Here we collect calculated values of the formation energy and density for 12 crystals that contain indium. Every value comes from PET-OMat-S calculations run in UPET.

| crystal | structure | formation energy (eV/atom) | density (g/cm³) |
|---|---|---|---|
| Al2In2AsP3 | Amm2 | -0.39 | 3.9 |
| Ga4In4As3P5 | Cm | -0.28 | 4.7 |
| GaIn2As3 | Cm | -0.25 | 5.2 |
| Y4Sc2AlInN8 | Pm | -1.41 | 5.6 |
| Y2Sc3AlIn2N8 | Pmm2 | -1.17 | 5.7 |
| Ga4In2As3N3 | Cm | -0.10 | 5.8 |
| In2HgTe4 | Ama2 | -0.30 | 5.9 |
| Ga3InN4 | P-6m2 | -0.08 | 6.3 |
| La2Ga3In9 | Cm | -0.26 | 6.9 |
| InCuAgSn | Pm | 0.05 | 8.0 |
| InCu2 | P4/nmm | 0.05 | 8.4 |
| InNi3N | Pm-3m | -0.10 | 8.8 |

Averaged over the 3 crystals that contain aluminium, the formation energy is -0.99 eV/atom. For the remaining crystals it is -0.14 eV/atom. There is a tendency, rather than a strict rule, for a higher formation energy to accompany a higher density. Compare Ga4In4As3P5 with Y2Sc3AlIn2N8. The formation energy is -0.28 eV/atom for Ga4In4As3P5 and -1.17 eV/atom for Y2Sc3AlIn2N8, so Ga4In4As3P5 has the higher formation energy, but its density is lower: 4.7 g/cm³ against 5.7 g/cm³. GaIn2As3 also departs from the pattern when set against In2HgTe4: its formation energy is higher (-0.25 eV/atom against -0.30 eV/atom), yet its density is lower (5.2 g/cm³ against 5.9 g/cm³).